**Calculated defect formation energy, outward shift of the neighbours and maximum shift of a host atom for gallium vacancies in crystals that contain nitrogen**

Here are 14 gallium vacancies in crystals that contain nitrogen. For each one we give the defect formation energy, outward shift of the neighbours and maximum shift of a host atom, calculated with r2SCAN in the unnamed plane-wave code.

\begin{tabular}{lrrrrr}
\hline
crystal & crystal structure & defect & defect formation energy (eV) & mean outward shift of neighbours (Å) & max. shift of a host atom (Å) \\
\hline
Al2Ga4P5N & C2 & Ga vacancy (next to 4 P), cell of 35 atoms & 4.55 & -0.14 & 0.320 \\
YAlGa4N6 & Cm & Ga vacancy (site 2 of 2), cell of 35 atoms & 7.49 & 0.10 & 0.197 \\
Sc3Ga2InN6 & Cm & Ga vacancy (site 2 of 2), cell of 23 atoms & 6.34 & 0.15 & 0.193 \\
GaAlN2 & Cm & Ga vacancy (site 1 of 3), cell of 35 atoms & 7.51 & 0.16 & 0.192 \\
Sc3GaN4 & P4/mmm & Ga vacancy, cell of 31 atoms & 5.02 & 0.18 & 0.206 \\
Ga3AlN4 & P3m1 & Ga vacancy (site 2 of 3), cell of 31 atoms & 7.19 & 0.19 & 0.243 \\
GaN & zinc blende & Ga vacancy, cell of 31 atoms & 6.10 & 0.19 & 0.186 \\
Ga6PN5 & Cm & Ga vacancy (site 2 of 6), cell of 23 atoms & 6.17 & 0.24 & 0.258 \\
AlGa3In2N6 & P3m1 & Ga vacancy (site 1 of 3), cell of 35 atoms & 7.47 & 0.26 & 0.355 \\
Ga5PN4 & R3m & Ga vacancy (site 2 of 5), cell of 29 atoms & 6.21 & 0.26 & 0.295 \\
AlGa2In3N6 & Cm & Ga vacancy (site 2 of 2), cell of 35 atoms & 7.23 & 0.27 & 0.314 \\
AlGa3In4N8 & Cm & Ga vacancy (site 3 of 3), cell of 31 atoms & 7.39 & 0.30 & 0.438 \\
AlGa3P2N2 & Cm & Ga vacancy (next to 2 N), cell of 31 atoms & 3.64 & 0.33 & 0.569 \\
Ga6As3P2N & Cm & Ga vacancy (site 2 of 6), cell of 35 atoms & 4.16 & 0.37 & 0.368 \\
\hline
\end{tabular}

Compare the outward shift of the neighbours with the maximum shift of a host atom. On the whole, a larger outward shift of the neighbours comes with a larger maximum shift of a host atom. The tendency does not always hold. For the Ga vacancy in GaN the outward shift of the neighbours is 0.19 Å, for the Ga vacancy in Al2Ga4P5N it is -0.14 Å. The maximum shift of a host atom of the Ga vacancy in GaN is 0.186 Å, which is smaller than the 0.320 Å of the Ga vacancy in Al2Ga4P5N. The 5 crystals that contain phosphorus have a mean maximum shift of a host atom of 0.362 Å. For the others the mean is 0.258 Å. The defect energies are for neutral defects, with atoms exchanged with the pure elements.